## Calculated gap between filled and empty levels and change in volume per atom of point defects in crystals that contain silicon

The table lists the gap between filled and empty levels and change in volume per atom of 11 point defects in crystals that contain silicon, calculated with PBEsol in the unnamed code.

```
crystal,crystal structure,defect,gap between filled and empty levels (eV),change in volume (%)
CdSiP2,I-42d,10% B,0.000,-2.177
CdCu2SiS4,Pmn2_1,"Zn-doped, cell of 32 atoms",1.137,-1.488
TiSi2O6,C2,"Ga-doped, cell of 36 atoms",0.000,-0.917
Si,Cmcm,"Fe-doped, cell of 36 atoms",0.124,-0.786
BaSi2,Pnma,3.12% Cl,0.136,-0.088
SiGe9,R3m,"Al-doped, cell of 40 atoms",0.000,0.594
Co3IrSi4,R3,"Au-doped, cell of 32 atoms",0.000,1.068
In2SiGeO7,Cm,"Sn-doped, cell of 44 atoms",2.319,1.435
SiGeO4,C2,"Cl-doped, cell of 36 atoms",0.000,4.288
Ca3SiO,Imma,12.5% S,0.200,4.359
Si2N2O,Cmc2_1,25% Sb,0.100,5.186
```

The gap between filled and empty levels does not follow the change in volume per atom in any clear way here.